The table lists the Young's modulus and minimum optical phonon frequency of 15 crystals that contain tantalum, calculated with MACE-MPA-0 in MACE.

| crystal | structure | Young's modulus (GPa) | min. optical phonon at Γ (cm⁻¹) |
|---|---|---|---|
| TaPb2BiO6 | R-3 | 93.8 | 14.04 |
| TaPbAsO6 | P312 | 108.7 | 65.74 |
| Ta3Nb3Pb2 | R32 | 152.8 | 61.65 |
| CaZrTa2O8 | C2 | 164.5 | 96.12 |
| Ta3Ru3SiGe2 | P-6 | 187.7 | 37.59 |
| TaNbIn2Fe4 | R-3m | 200.3 | 110.47 |
| HfTi2TaO8 | Imm2 | 217.6 | 49.81 |
| ZrTa5N6 | C2/m | 220.0 | −81.42 |
| TiTaSi2 | P2_1/m | 238.2 | 106.66 |
| TaSbO5 | P2/m | 244.8 | −141.56 |
| TiTa3Nb4C4 | P3m1 | 245.8 | 36.83 |
| Ta6RhIr | Pm-3 | 249.6 | 82.77 |
| TaCrC2 | P4/mmm | 389.3 | −132.78 |
| TiTa2VC4 | P4/mmm | 529.5 | 126.02 |
| Zr3Ta5C8 | R-3m | 536.0 | 62.14 |

The data give no sign of a clear connection between minimum optical phonon frequency and Young's modulus. A negative frequency in the table stands for an imaginary mode, which indicates that the structure is not stable as given.